Table of surface energy and mean nearest-neighbour distance for films that contain silicon

The table lists the surface energy and mean nearest-neighbour distance of 11 films that contain silicon, calculated with SevenNet-0 in SevenNet 0.13.0.

```
crystal	crystal structure	film	surface energy (J/m²)	mean nearest-neighbour distance (Å)
TiSi(001)	Pnma	9.9 Å	1.970	2.48
VFeCoSi(110)	F-43m	6.0 Å	1.718	2.37
MoSi2(001)	I4/mmm	3.9 Å	1.569	2.60
SiO2(110)	I-4	18.8 Å	1.564	1.61
TiWSi2Ge2(110)	F222	4.1 Å	1.488	2.49
CdCo2Si(110)	P4/mmm	7.9 Å	1.333	2.44
Ni2SiGe(010)	Pmn2_1	16.2 Å	1.307	2.34
Sc2TiSiO7(010)	Cm	13.0 Å	1.192	1.79
TiVSi2Ge2(100)	C2	4.2 Å	1.110	2.54
CoSi2(111)	fluorite	15.5 Å	0.859	2.30
CaSi2(10-11)	R-3m	9.7 Å	0.717	2.62
```

The mean nearest-neighbour distance is largest for CaSi2(10-11), at 2.62 Å, and smallest for SiO2(110), at 1.61 Å. The mean nearest-neighbour distance and the surface energy do not appear to be related in any consistent way here. The mean nearest-neighbour distance of TiSi(001), 2.48 Å, is close to that of CdCo2Si(110), 2.44 Å. Their surface energy, however, is quite different, at 1.970 J/m² and 1.333 J/m².